The table below gathers 9 elemental crystals and gives their mean nearest-neighbour distance, minimum optical phonon frequency, density and maximum zone-centre phonon frequency without LO shift, all calculated with EAM in LAMMPS.

| crystal | mean nearest-neighbour distance (Å) | min. optical phonon at Γ (cm⁻¹) | density (g/cm³) | max. phonon at Γ, no LO shift (cm⁻¹) |
|---|---|---|---|---|
| Pb (hcp) | 3.49 | 27.55 | 11.3 | 71.36 |
| Ag (R-3m) | 2.89 | 56.12 | 10.5 | 150.34 |
| Pd (hcp) | 2.74 | 80.28 | 11.9 | 204.68 |
| Ni (P6_3/mmc) | 2.48 | 95.93 | 9.0 | 315.73 |
| Cu (P6_3/mmc) | 2.55 | 67.23 | 8.9 | 268.72 |
| Re (P6_3/mmc) | 2.75 | 87.92 | 21.0 | 246.98 |
| Co (hcp) | 2.50 | 131.89 | 8.8 | 320.70 |
| Re (hcp) | 2.74 | 126.92 | 21.0 | 249.21 |
| Ru (hcp) | 2.65 | 159.45 | 12.4 | 317.85 |

Broadly speaking, a larger mean nearest-neighbour distance goes hand in hand with a lower maximum zone-centre phonon frequency without LO shift in this table. The comparison between Re (P6_3/mmc) and Pd breaks the pattern. The mean nearest-neighbour distance is 2.75 Å for Re (P6_3/mmc) and 2.74 Å for Pd, but the maximum zone-centre phonon frequency without LO shift of Re (P6_3/mmc), 246.98 cm⁻¹, is higher than the 204.68 cm⁻¹ found for Pd. Of all the crystals listed, Pb has the largest mean nearest-neighbour distance, namely 3.49 Å, and Ni the smallest, namely 2.48 Å.